The table lists the calculated density of states near the Fermi level, change in volume per atom and distance to the site's neighbours of 12 point defects in crystals that contain iridium, obtained at the PBE level with VASP.

```
crystal     crystal structure                                            defect  DOS within 0.4 eV of the Fermi level (states/eV per atom)  change in volume (%)  mean distance to neighbours (Å)
KIr4O8                   I4/m                                           12.5% F                                                       0.46                 −0.01                            2.293
HfIrRu2O8                P2/m                                           6.25% N                                                       0.56                  0.11                            1.930
IrRuSi4                P4/mmm                        Au-doped, cell of 24 atoms                                                       0.43                  2.16                            2.596
Pt3IrSi3Ge                 Pm                                          8.33% Ga                                                       0.27                  0.90                            2.736
Al8Cu6IrRu               Cmmm                                          8.33% Ni                                                       0.25                 −0.75                            2.744
Ir                        hcp                                          2.78% Mn                                                       1.19                 −0.43                            2.716
Rh2Ir               CdI2 type  25% Ag, −1.6% biaxial strain in the (0001) plane                                                       1.35                  0.80                            2.725
ScNbIr6B                F-43m                        Sn-doped, cell of 36 atoms                                                       0.38                  0.61                            2.902
Ir3WO8                   Cmmm                        As-doped, cell of 24 atoms                                                       0.41                  5.36                            2.219
PtIr6                    R-3m                                          4.17% In                                                       1.06                  1.15                            2.786
Pt4Ir                    I4/m                                          4.17% Ga                                                       1.35                 −0.22                            2.765
Co8Ni3Ir3                P3m1                                          12.5% Fe                                                       1.23                  0.56                            2.564
```

No crystal in the table exceeded the distance to the site's neighbours of Sn-doped ScNbIr6B, which came to 2.902 Å, and none fell below the 1.930 Å of HfIrRu2O8 with 6.25% N. Across these crystals, the distance to the site's neighbours and the change in volume per atom appeared to vary independently. For the 3 crystals that contain oxygen, the average distance to the site's neighbours was 2.147 Å. The remaining crystals averaged 2.726 Å.